The table below holds calculated values of mean nearest-neighbour distance, density and formation energy for 12 crystals that contain sulfur. All of them come from PET-OMAD-S runs in UPET 0.3.1.

| crystal | mean nearest-neighbour distance (Å) | density (g/cm³) | formation energy (eV/atom) |
|---|---|---|---|
| Li2VCuS4 (P-42m) | 2.246 | 2.3 | -0.95 |
| Zn3Se2S (P6_3mc) | 2.378 | 5.0 | -0.71 |
| Sc2PbS4 (Pnma) | 2.612 | 4.8 | -1.58 |
| Cd6Te2SeS3 (P31m) | 2.583 | 5.4 | -0.50 |
| Li3SbS3 (R3c) | 2.401 | 3.0 | -0.97 |
| ZnCd4Se4S (Cm) | 2.523 | 5.5 | -0.59 |
| Na3PSe2S2 (P2_1) | 2.404 | 3.0 | -0.82 |
| Zr3HfSi4Se2S2 (I4mm) | 2.625 | 6.3 | -1.23 |
| LaLuNb2S8 (I-4) | 2.380 | 4.6 | -1.17 |
| HfSnS4 (C2/c) | 2.467 | 5.0 | -0.86 |
| ScPb2BiS6 (Fm-3m) | 2.672 | 5.7 | -0.33 |
| Bi2Sb2Te3S3 (Cm) | 2.798 | 6.6 | -0.21 |

The density peaks at 6.6 g/cm³ for Bi2Sb2Te3S3 and bottoms out at 2.3 g/cm³ for Li2VCuS4. A larger mean nearest-neighbour distance tends to go with a higher density. Compare Na3PSe2S2 with Zn3Se2S: Na3PSe2S2 has the larger mean nearest-neighbour distance (2.404 Å versus 2.378 Å) but the lower density (3.0 g/cm³ versus 5.0 g/cm³). A further counterexample comes from Sc2PbS4 and ZnCd4Se4S. The mean nearest-neighbour distance of Sc2PbS4 (2.612 Å) exceeds that of ZnCd4Se4S (2.523 Å), yet Sc2PbS4 has a density of 4.8 g/cm³, which is lower than the 5.5 g/cm³ of ZnCd4Se4S.

Calculations of this kind do not show whether all of these crystals can be made, and some of them exist only on paper.